Values of lattice parameter c, band gap, formation energy and mean nearest-neighbour distance for 6 crystals of space group P-4m2. They were calculated in Quantum ESPRESSO with PW91.

```
crystal    c (Å)  band gap (eV)  formation energy (eV/atom)  mean nearest-neighbour distance (Å)
Na2InAgP2   7.18          0.000                      −0.263                                2.787
Na2InAuP2   7.19          0.000                      −0.248                                2.795
Na2InCuP2   7.12          0.000                      −0.279                                2.732
Sb2AsN      5.62          0.000                       0.569                                2.435
In2AsN      5.65          0.000                       0.110                                2.354
Na2LiInP2   7.09          0.405                      −0.504                                2.736
```

The lattice parameter c of Na2InAuP2 is 7.19 Å, the largest here. The lattice parameter c of Sb2AsN is 5.62 Å, the smallest here. Mean nearest-neighbour distance and lattice parameter c tend to rise together. Where the mean nearest-neighbour distance is larger, the lattice parameter c is mostly larger.

An example that breaks the trend is Sb2AsN, whose mean nearest-neighbour distance of 2.435 Å is larger than the 2.354 Å of In2AsN, but whose lattice parameter c of 5.62 Å is smaller than the 5.65 Å of In2AsN. For Na2InCuP2 7.12 Å, Na2InAgP2 7.18 Å, Na2InAuP2 7.19 Å, only one element differs, going down its group. Each step raises the lattice parameter c. Band gaps here are from PW91, which usually underestimates them.